# Computed band gaps of selected crystals that contain silicon

The table below gives the band gaps of 14 crystals that contain silicon, calculated with DD-r2SCANH in VASP. The crystal structures had been relaxed with HSE06 before these calculations. The mean atomic mass is not a result of the calculations. It follows directly from the formula.

```
crystal                    band gap (eV)  mean atomic mass (u)
CaAu2SiS4 (I222)                    2.70                 73.79
Nb2Co2SiGe (P-4m2)                  1.38                 67.40
ZnSiAs2 (I-42d)                     1.79                 60.83
SiSn6O8 (F-43m)                     2.73                 57.89
SiGe (zinc blende)                  1.11                 50.36
ZnSiAsP (I2_12_12_1)                1.88                 49.84
ZnSiAsP (P-4)                       1.87                 49.84
Hf2SiGeO8 (I-4m2)                   8.08                 48.81
ZnCu2SiS4 (Pmn2_1)                  2.77                 43.60
MnCu2SiS4 (Pmn2_1)                  2.46                 42.29
ZrHfSiGeO8 (I-4m2)                  7.78                 41.54
SiGe6O8 (F-43m)                     4.18                 39.46
CaSiO3 (cubic perovskite)           7.34                 23.23
MgSiO3 (Cmcm)                       8.91                 20.08
```

Crystals with a higher mean atomic mass tend to have a smaller band gap. Compare CaAu2SiS4 with SiGe: the mean atomic mass is 73.79 u for CaAu2SiS4 and 50.36 u for SiGe, so CaAu2SiS4 has the higher mean atomic mass. Its band gap, however, is larger, 2.70 eV against 1.11 eV. Of all entries, SiGe shows the smallest band gap, 1.11 eV, while MgSiO3 shows the largest, 8.91 eV. On average, the band gap is 6.50 eV for the 6 crystals that contain oxygen, and 2.00 eV for the rest. The mean atomic mass of MnCu2SiS4, 42.29 u, is close to the 41.54 u of ZrHfSiGeO8. Their values of the band gap are well apart, 2.46 eV and 7.78 eV.